**Computed values of volume per atom, formation energy and density of states near the Fermi level in crystals of space group Imm2**

Each row of the table is one of 10 crystals of space group Imm2. The columns hold volume per atom, formation energy and density of states near the Fermi level. These were obtained from calculations with optB88-vdW in SIESTA.

```
crystal,volume per atom (Å³),formation energy (eV/atom),DOS within 0.2 eV of the Fermi level (states/eV per atom)
NiPdIrSi6,15.437,-0.249,0.2
CoNiPdSi6,14.472,-0.228,0.3
Ag3Sn,19.710,0.050,0.3
NiPdPtSi6,15.887,-0.188,0.3
La2GaPt2As,23.495,-1.154,0.5
La2GaPd2As,23.510,-1.025,0.5
TaCrN2,9.690,-1.190,0.6
La2GaNi2As,21.245,-0.776,0.7
TiSnAs2Se2,23.318,-0.412,0.7
Mg2Cu3O5,11.909,-1.506,0.8
```

The formation energy ranges from −1.506 eV/atom for Mg2Cu3O5 to 0.050 eV/atom for Ag3Sn. The data show an inverse tendency. A higher formation energy generally comes with a lower density of states near the Fermi level. The tendency does not hold for every pair. For TiSnAs2Se2, the formation energy is higher than for La2GaPt2As (−0.412 eV/atom and −1.154 eV/atom), but the density of states near the Fermi level is higher (0.7 states/eV per atom and 0.5 states/eV per atom). Another exception is Ag3Sn compared with NiPdIrSi6. Ag3Sn has the higher formation energy, at 0.050 eV/atom against −0.249 eV/atom. Its density of states near the Fermi level is nonetheless higher, at 0.3 states/eV per atom against 0.2 states/eV per atom. Going down the group in the series La2GaNi2As −0.776 eV/atom, La2GaPd2As −1.025 eV/atom, La2GaPt2As −1.154 eV/atom, the formation energy decreases at every step. The mean formation energy is −0.222 eV/atom for the 3 crystals that contain silicon and −0.859 eV/atom for all others. These calculations do not show whether all of the crystals can be made. Some of them exist only on paper.